**Exercise: density, band gap, volume per atom and formation energy for crystals that contain rubidium**

The table holds calculated density, band gap, volume per atom and formation energy for 9 crystals that contain rubidium. The method was PBEsol, and the program was VASP 6.6.1.

| crystal | density (g/cm³) | band gap (eV) | volume per atom (Å³) | formation energy (eV/atom) |
|---|---|---|---|---|
| Rb2GeSnI6 (P4/mmm) | 4.33 | 0.0 | 43.127 | -0.9864 |
| Rb5Sr2Bi3 (I4/mmm) | 4.42 | 0.0 | 46.233 | -0.5304 |
| Rb2Mg5Sn3 (I4/mmm) | 3.65 | 0.0 | 29.526 | -0.2423 |
| CsRb3 (Fm-3m) | 1.78 | 0.0 | 90.887 | -0.0086 |
| CsRb7O4 (P-43m) | 4.29 | 1.5 | 25.674 | -0.9919 |
| Rb4HCl3 (I4/mmm) | 2.77 | 3.3 | 33.618 | -1.5178 |
| RbCl (CsCl type) | 3.42 | 4.9 | 29.382 | -1.9450 |
| Rb2GeF6 (P-3m1) | 4.21 | 6.0 | 15.659 | -2.7883 |
| CsRbNaScF6 (P4_2/mmc) | 4.06 | 7.0 | 16.388 | -3.3359 |

There is a trend. A larger band gap tends to go with a lower formation energy.

Keep in mind that PBEsol usually gives band gaps smaller than the measured values.